Net spin moment per atom and density of states near the Fermi level of crystals of space group P4/mmm

Using VASP 6.6.1 with LDA, I obtained net spin moment per atom and density of states near the Fermi level for 12 crystals of space group P4/mmm. These are listed in the table. Before these calculations, I had relaxed the crystal structures with PBEsol. The mean atomic mass is given by the formula and was not part of the calculations.

\begin{tabular}{lrrr}
\hline
crystal & net moment per atom (μB) & mean atomic mass (u) & DOS within 0.2 eV of the Fermi level (states/eV per atom) \\
\hline
TiCrN2 & 0.55 & 31.97 & 0.636 \\
Sr2VCoO6 & 0.18 & 38.11 & 0.433 \\
MnAl2Fe & 0.59 & 41.19 & 0.857 \\
Ba2MnFeO6 & 0.64 & 48.14 & 0.425 \\
Fe2Ni2N & 1.08 & 48.62 & 1.178 \\
Mn6In2CN & 0.70 & 58.53 & 0.869 \\
Mn5Ni4Pt & 2.09 & 70.45 & 0.891 \\
Mn2GaRh & 1.78 & 70.63 & 0.957 \\
Fe5Ni4Pt & 1.55 & 70.91 & 0.757 \\
Fe6PtGe & 1.61 & 75.35 & 1.058 \\
FeNiPt2 & 1.10 & 126.17 & 1.041 \\
FeNiAu2 & 0.88 & 127.12 & 1.488 \\
\hline
\end{tabular}

- As a rule, the mean atomic mass is higher where the net spin moment per atom is larger, though not in every case.
- Mn5Ni4Pt and FeNiAu2 are an exception. Mn5Ni4Pt has the larger net spin moment per atom (2.09 μB against 0.88 μB). Yet its mean atomic mass is lower, at 70.45 u against 127.12 u.
- I separated the 4 crystals that contain platinum from the rest. Their mean net spin moment per atom is 1.59 μB, that of the rest 0.80 μB.